This table lists the minimum optical phonon frequency, formation energy, mean nearest-neighbour distance and density of 10 crystals that contain oxygen, as calculated with MACE-MPA-0 in MACE 0.3.16.

```
crystal     structure  min. optical phonon at Γ (cm⁻¹)  formation energy (eV/atom)  mean nearest-neighbour distance (Å)  density (g/cm³)
CaZn3O4         I-42m                              129                     −1.8974                                 2.04              4.6
LaTaSi2O8         I-4                              109                     −2.9977                                 1.76              6.4
PbSbAsO6         P312                               73                     −1.5166                                 1.98              6.5
In2CuGeO6       P-6m2                               68                     −1.3929                                 1.97              6.3
Mg2Zn2SnO5        R3m                               20                     −1.9149                                 2.03              4.6
Ba3Ti2TaO9     P4/mmm                              −70                     −3.1912                                 2.17              6.8
Ba2HfPbO6       Fm-3m                              −93                     −2.6881                                 2.28              8.1
Sr2ScNbO6        Pmm2                             −115                     −3.1853                                 2.12              4.9
LaLuMgO4         I4mm                             −125                     −3.2481                                 2.05              7.5
CeTiSO2        P4/mmm                             −157                     −2.5767                                 2.21              5.7
```

Crystals with a larger mean nearest-neighbour distance mostly have a lower minimum optical phonon frequency. Compared with In2CuGeO6, CaZn3O4 has the larger mean nearest-neighbour distance (2.04 Å against 1.97 Å), yet its minimum optical phonon frequency, at 129 cm⁻¹ against 68 cm⁻¹, is higher. Imaginary phonon frequencies are listed as negative values in this table. Any such entry means the structure is unstable as given.